Computed values of volume per atom, maximum zone-centre phonon frequency without LO shift, formation energy and minimum optical phonon frequency across crystals that contain copper

This section reports calculated volume per atom, maximum zone-centre phonon frequency without LO shift, formation energy and minimum optical phonon frequency for 13 crystals that contain copper. All values were obtained with SevenNet-l3i5 as implemented in SevenNet 0.13.0.

| crystal | volume per atom (Å³) | max. phonon at Γ, no LO shift (cm⁻¹) | formation energy (eV/atom) | min. optical phonon at Γ (cm⁻¹) |
|---|---|---|---|---|
| Cu2BrN (P-4m2) | 16.87 | 526.3 | 0.33 | 63.0 |
| Co2NiCu3 (P4/mmm) | 11.39 | 323.1 | 0.10 | 98.6 |
| NbVCo3Cu3 (P-4m2) | 12.04 | 264.6 | 0.03 | 72.2 |
| Cu3Ag2Se4 (P-43m) | 22.14 | 241.1 | 0.01 | -41.3 |
| CuAg2PdSn2 (Immm) | 19.31 | 158.9 | -0.09 | 50.5 |
| Al3CoCu2 (Fmm2) | 13.44 | 409.4 | -0.18 | 49.0 |
| SrZrCu4Si4 (P4mm) | 15.91 | 351.1 | -0.35 | -62.9 |
| BaCuSnS4 (I4mm) | 23.85 | 286.1 | -0.55 | -57.5 |
| GaCd4CuO6 (P2/m) | 12.71 | 540.0 | -0.99 | -123.8 |
| InCuC2O6 (R-3) | 10.72 | 1307.2 | -1.23 | 71.9 |
| Rb2ZnCuCl6 (P-3m1) | 26.43 | 234.0 | -1.31 | -46.6 |
| Al2TlCuO4 (P-6m2) | 11.81 | 757.8 | -2.01 | 27.7 |
| CaHfCuO4 (I4mm) | 11.76 | 673.6 | -2.42 | -57.0 |

There is a general tendency for the volume per atom to be smaller in crystals with a higher maximum zone-centre phonon frequency without LO shift. Not every pair follows the trend, however. Cu2BrN has a higher maximum zone-centre phonon frequency without LO shift than NbVCo3Cu3, with 526.3 cm⁻¹ compared with 264.6 cm⁻¹, but its volume per atom of 16.87 Å³ is larger than the 12.04 Å³ of NbVCo3Cu3. Negative entries in the phonon frequency table represent imaginary frequencies. Their presence means the structure is not stable in the form considered.